# Distance to the site's neighbours and change in volume per atom for point defects in crystals that contain bismuth

For this exercise, 15 point defects in crystals that contain bismuth were calculated with PBEsol in the unnamed plane-wave code, and the table gives their distance to the site's neighbours and change in volume per atom.

| crystal | crystal structure | defect | mean distance to neighbours (Å) | change in volume (%) |
|---|---|---|---|---|
| BiSeO | I4/mmm | F-doped, cell of 30 atoms | 2.5009 | 0.4 |
| MoBi6O12 | R-3 | Ge-doped, cell of 57 atoms | 2.4303 | -0.5 |
| BiVO4 | I4_1/a | Cd-doped, cell of 24 atoms | 2.4164 | -3.0 |
| AgMo2BiO8 | I-4 | Na-doped, cell of 48 atoms | 2.4946 | -0.1 |
| Li7BiO6 | R3 | F-doped, cell of 28 atoms | 2.0839 | 3.7 |
| Ge2BiSbTe5 | Cm | As-doped, cell of 36 atoms | 2.8327 | -1.3 |
| KBi2 | I4_1/amd | Rb-doped, +3.6% biaxial strain in the (001) plane, cell of 24 atoms | 4.0250 | 0.3 |
| Ag3BiTe4 | C2/m | Sb-doped, cell of 24 atoms | 2.9587 | -0.5 |
| KBi2SbO6 | R3 | As-doped, cell of 40 atoms | 1.8818 | -1.5 |
| Li3BiO4 | P2/c | 12.5% F | 2.3053 | 4.6 |
| Ga2In2BiP3 | Cm | 12.5% Sn | 2.7177 | 0.2 |
| Gd2BiO2 | I4/mmm | 10% F | 2.3666 | -1.1 |
| Ge2BiSb3Te8 | P1 | Ga-doped, cell of 28 atoms | 2.9043 | -0.7 |
| Al2Ni12BiSb | Fmm2 | Ga-doped, cell of 32 atoms | 2.5507 | 0.0 |
| Ca2NbBiO6 | Amm2 | Pb-doped, cell of 40 atoms | 2.5698 | -0.5 |

Knowing the distance to the site's neighbours of a crystal here tells us little about its change in volume per atom. In this set, no crystal has a change in volume per atom above that of Li3BiO4 with 12.5% F (4.6 %), and none has one below that of Cd-doped BiVO4 (-3.0 %).